Computed mean nearest-neighbour distance and formation energy for a set of crystals that contain tantalum

Each row of the table is one of 9 crystals that contain tantalum, with its mean nearest-neighbour distance and formation energy as obtained from OFR2 calculations in VASP.

| crystal | mean nearest-neighbour distance (Å) | formation energy (eV/atom) |
|---|---|---|
| TaNb (R-3m) | 2.82 | 0.12 |
| Ta2Cu3 (I4/mmm) | 2.63 | 0.11 |
| Ta2WMo (Heusler) | 2.78 | -0.14 |
| Ta7Ir (Pm-3) | 2.65 | -0.23 |
| TaC (WC type) | 2.27 | -0.30 |
| Ta2IrW (Heusler) | 2.76 | -0.31 |
| ZrTaNb2N4 (P3m1) | 2.20 | -1.49 |
| Ba2TaAsO6 (Fm-3m) | 2.19 | -2.58 |
| Ba2TaBiO6 (C2/m) | 2.16 | -2.65 |

The two ends of the formation energy column are TaNb, whose value of 0.12 eV/atom is the highest, and Ba2TaBiO6, whose value of -2.65 eV/atom is the lowest. The formation energy mostly follows the mean nearest-neighbour distance, so that a larger mean nearest-neighbour distance tends to come with a higher formation energy. Ta2Cu3 and Ta2IrW are one counterexample. The mean nearest-neighbour distance of Ta2IrW (2.76 Å) is larger than that of Ta2Cu3 (2.63 Å), but the formation energy of Ta2IrW (-0.31 eV/atom) is lower than that of Ta2Cu3 (0.11 eV/atom).